# Copper-doped crystals that contain platinum and their density of states near the Fermi level, substitution energy and distance to the site's neighbours

Each of the 9 copper-doped crystals that contain platinum below appears with its density of states near the Fermi level, substitution energy and distance to the site's neighbours, computed with r2SCAN in VASP.

| crystal | crystal structure | defect | DOS within 0.4 eV of the Fermi level (states/eV per atom) | substitution energy (eV) | mean distance to neighbours (Å) |
|---|---|---|---|---|---|
| Al2PtRu | Heusler | Cu-doped, cell of 32 atoms | 0.3 | 2.1 | 2.56 |
| CaPt2 | cubic Laves | Cu-doped, cell of 24 atoms | 0.6 | 1.0 | 2.63 |
| PtSb2 | Pa-3 | Cu-doped, cell of 24 atoms | 0.2 | 2.2 | 2.68 |
| PtRu2 | R32 | Cu-doped, cell of 24 atoms | 1.1 | 0.4 | 2.71 |
| PtIrMo6 | Pm-3 | Cu-doped, cell of 32 atoms | 0.9 | 0.7 | 2.73 |
| Pt | fcc | Cu-doped, cell of 27 atoms | 1.4 | −0.6 | 2.75 |
| AlPtMo6 | Pm-3 | Cu-doped, cell of 32 atoms | 0.6 | 1.4 | 2.75 |
| AuPt3 | Cu3Au type | Cu-doped, cell of 32 atoms | 1.0 | −0.7 | 2.76 |
| Ag3Pt | Cu3Au type | Cu-doped, cell of 32 atoms | 0.3 | 0.3 | 2.84 |

Across the table, substitution energy and distance to the site's neighbours tend to move in opposite directions: where the substitution energy is higher, the distance to the site's neighbours is mostly smaller. One case against the tendency: Cu-doped AlPtMo6, with a higher substitution energy than Cu-doped PtRu2 (1.4 eV against 0.4 eV), has a distance to the site's neighbours of 2.75 Å, which is larger than the 2.71 Å of Cu-doped PtRu2. The distance to the site's neighbours ranges from 2.56 Å for Cu-doped Al2PtRu to 2.84 Å for Cu-doped Ag3Pt. Defect energies refer to neutral defects, with atoms exchanged with the pure elements.